# Calculated substitution energy, change in volume per atom and maximum gap near the Fermi level of vanadium-doped crystals

For 7 vanadium-doped crystals, the substitution energy, change in volume per atom and maximum gap near the Fermi level were calculated with PBEsol using the unnamed code, and the results are collected in the following table.

```
crystal   crystal structure                     defect  substitution energy (eV)  change in volume (%)  max. gap near the Fermi level (eV)
SrSO3                P2_1/m  V-doped, cell of 30 atoms                    -1.027                  1.68                                1.74
CaMoO4               I4_1/a  V-doped, cell of 48 atoms                     1.285                 -0.45                                3.22
Si2N2O               Cmc2_1  V-doped, cell of 40 atoms                     2.112                  1.41                                2.01
TaNbO5                 P2/m  V-doped, cell of 28 atoms                     2.532                 -1.95                                1.48
CaTa4O11             P6_322  V-doped, cell of 32 atoms                     2.541                 -1.26                                2.12
HfTi3O8                C222  V-doped, cell of 36 atoms                     2.649                 -0.27                                2.12
SrTiO3               I4/mcm  V-doped, cell of 40 atoms                     5.736                 -1.86                                1.86
```

The maximum gap near the Fermi level ranges from 1.48 eV for V-doped TaNbO5 to 3.22 eV for V-doped CaMoO4. Here the change in volume per atom varies without any evident dependence on the maximum gap near the Fermi level.